# Mean nearest-neighbour distance and density of states near the Fermi level of films that contain barium

For 13 films that contain barium I computed mean nearest-neighbour distance and density of states near the Fermi level at the PBEsol level in the unnamed code. The table gives the values.

| crystal | crystal structure | film | mean nearest-neighbour distance (Å) | DOS within 0.2 eV of the Fermi level (states/eV per atom) |
|---|---|---|---|---|
| BaZn2P2(100) | I4/mmm | 5.9 Å | 2.53 | 0.13 |
| BaCu2As2(100) | I4/mmm | 6.3 Å | 2.54 | 0.54 |
| BaAg2Ge2(100) | I4/mmm | 6.8 Å | 2.72 | 0.51 |
| RaBa2(110) | – | 11 Å, Ba at the surface | 4.26 | 1.12 |
| Ba2CuO3(100) | Immm | 9.4 Å | 2.12 | 0.26 |
| Ba2SrPt3Sb3(10-10) | R32 | 9.1 Å | 2.78 | 0.55 |
| Ba2Cu3O5(100) | Cmmm | 5.9 Å | 2.01 | 0.37 |
| Ba2LuCu3O6(101) | P4/mmm | 10.9 Å | 2.02 | 0.37 |
| BaSrCa8(110) | P4/m | 18.6 Å | 3.84 | 1.37 |
| BaSi2(10-11) | P6/mmm | 17.3 Å | 2.68 | 0.41 |
| BaMgAgGe2(100) | I-4m2 | 6.8 Å | 2.74 | 0.49 |
| Ba2IrO4(100) | I4/mmm | 6.0 Å | 2.21 | 0.80 |
| BaPdSiGe2(100) | I4mm | 4.5 Å | 2.63 | 0.66 |

Of all the crystals, RaBa2(110) has the largest mean nearest-neighbour distance, at 4.26 Å, and Ba2Cu3O5(100) has the smallest, at 2.01 Å. As a rule, the mean nearest-neighbour distance is larger where the density of states near the Fermi level is higher, though not in every case. Ba2IrO4(100) and BaMgAgGe2(100) are an exception. Ba2IrO4(100) has the higher density of states near the Fermi level (0.80 states/eV per atom against 0.49 states/eV per atom). Yet its mean nearest-neighbour distance is smaller, at 2.21 Å against 2.74 Å.